We consider 7 crystals that contain bismuth. Their minimum direct gaps were calculated at the PBE level with VASP and are listed in the table. Only the mean atomic mass is not a computed quantity here, as it is determined by the formula. Whether each of these crystals can actually be made is not shown by such calculations. Some of them are known only on paper.

| crystal | mean atomic mass (u) | minimum direct gap (eV) |
|---|---|---|
| InTlBi2F8 (Cm) | 74.10 | 3.58 |
| BaLiBiTeO6 (F-43m) | 57.68 | 1.59 |
| K2CuBiCl6 (Fm-3m) | 56.34 | 1.73 |
| ScBiO3 (P4mm) | 60.39 | 2.17 |
| AlGaBi2O6 (R-3) | 61.07 | 2.71 |
| Li7BiO6 (R3) | 25.25 | 2.06 |
| CrBi2O6 (I-42m) | 62.88 | 2.46 |

The mean atomic mass and the minimum direct gap broadly rise together: a higher mean atomic mass usually goes with a larger minimum direct gap. An example that departs from the trend is BaLiBiTeO6. Its mean atomic mass of 57.68 u lies above the 25.25 u of Li7BiO6, yet its minimum direct gap is smaller: 1.59 eV against 2.06 eV. Of all entries, InTlBi2F8 shows the largest minimum direct gap and BaLiBiTeO6 the smallest, at 3.58 eV and 1.59 eV respectively.